## Mean nearest-neighbour distance and minimum direct gap of films with (11-20) faces

Below are the mean nearest-neighbour distance and minimum direct gap of 8 films with (11-20) faces. We calculated them with r2SCAN+rVV10, using the unnamed code.

\begin{tabular}{lrrrr}
\hline
crystal & crystal structure & film & mean nearest-neighbour distance (Å) & minimum direct gap (eV) \\
\hline
CaClF(11-20) & P6\_3/mmc & 3.9 Å & 2.3708 & 6.18 \\
LiNbO3(11-20) & R3c & 5.1 Å & 1.8513 & 4.04 \\
CaSnO3(11-20) & R-3 & 11.0 Å & 2.0761 & 2.90 \\
Cs2TiBr3Cl3(11-20) & R3m & 3.7 Å & 2.6510 & 2.26 \\
HgZnTe2(11-20) & R3m & 11.3 Å & 2.6587 & 1.23 \\
ZnInAsTe(11-20) & R3m & 6.4 Å & 2.5161 & 1.02 \\
SiC2(11-20) & P3m1 & 5.9 Å & 1.6141 & 0.71 \\
NaCoO2(11-20) & R-3m & 10.1 Å & 1.9783 & 0.53 \\
\hline
\end{tabular}

These crystals show no clear relation between minimum direct gap and mean nearest-neighbour distance. The mean nearest-neighbour distance ranges from 1.6141 Å for SiC2(11-20) to 2.6587 Å for HgZnTe2(11-20).